## Volume per atom, shear modulus and Poisson's ratio in crystals that contain scandium

MACE calculations with MACE-MPA-0+D3(BJ) provided the volume per atom, shear modulus and Poisson's ratio of the 16 crystals that contain scandium in the table. The mean atomic mass is not a result of the calculations. It follows from the chemical formula.

\begin{tabular}{lrrrr}
\hline
crystal & volume per atom (Å³) & shear modulus (GPa) & Poisson's ratio & mean atomic mass (u) \\
\hline
LaLu5Sc2O12 (Cm) & 13.18 & 58 & 0.321 & 65 \\
LuScTa2O8 (P2) & 12.09 & 62 & 0.322 & 59 \\
LuScO3 (C2/m) & 12.02 & 48 & 0.355 & 54 \\
ScIn3Cu4O8 (C2/m) & 13.72 & 34 & 0.373 & 48 \\
ScTiTaO6 (P4\_2nm) & 11.49 & 95 & 0.300 & 41 \\
Sr2ScNbO6 (Fm-3m) & 13.50 & 90 & 0.252 & 41 \\
YScN2 (C2) & 12.92 & 149 & 0.195 & 40 \\
Sc2CdO4 (spinel) & 13.02 & 51 & 0.342 & 38 \\
BaSc2TiO6 (Imm2) & 12.92 & 54 & 0.309 & 37 \\
ScZn2Ga3O8 (R-3m) & 11.00 & 70 & 0.322 & 37 \\
ScZnGaO4 (Imma) & 11.36 & 71 & 0.321 & 35 \\
ScGaO3 (R3c) & 10.73 & 79 & 0.308 & 33 \\
Sc8Al2GaInN12 (P-1) & 10.69 & 140 & 0.236 & 32 \\
Sc2ZnO4 (spinel) & 12.01 & 72 & 0.314 & 31 \\
MgScGaO4 (R3m) & 11.37 & 65 & 0.323 & 29 \\
ScZnAlO4 (Imma) & 10.81 & 81 & 0.305 & 29 \\
\hline
\end{tabular}

The highest and lowest values of the shear modulus are those of YScN2 (149 GPa) and ScIn3Cu4O8 (34 GPa). The table shows a tendency for the shear modulus and the Poisson's ratio to vary in opposite directions. ScZn2Ga3O8 departs from this tendency: its shear modulus is higher than that of BaSc2TiO6 (70 GPa against 54 GPa), yet its Poisson's ratio is higher (0.322 against 0.309).